## Results for crystals of space group R3c: lattice parameter a and formation energy

The values in this table come from LDA calculations in GPAW and cover the lattice parameter a and formation energy of 9 crystals of space group R3c.

| crystal | a (Å) | formation energy (eV/atom) |
|---|---|---|
| GaInS3 | 6.31 | −0.6639 |
| AlGaS3 | 6.04 | −0.9532 |
| NaBiO3 | 5.61 | −1.4174 |
| NaTaO3 | 5.42 | −2.9739 |
| NaNbO3 | 5.40 | −2.8717 |
| NaSbO3 | 5.39 | −1.8836 |
| ZnSnO3 | 5.21 | −1.8789 |
| AlInO3 | 5.10 | −2.6045 |
| LiTaO3 | 5.09 | −3.0373 |

In general, the formation energy rises with the lattice parameter a, although not in every case. NaTaO3 departs from this tendency: its lattice parameter a is larger than that of ZnSnO3 (5.42 Å against 5.21 Å), yet its formation energy is lower (−2.9739 eV/atom against −1.8789 eV/atom). The lattice parameter a hardly separates NaNbO3 (5.40 Å) from NaSbO3 (5.39 Å), while the formation energy does: −2.8717 eV/atom against −1.8836 eV/atom.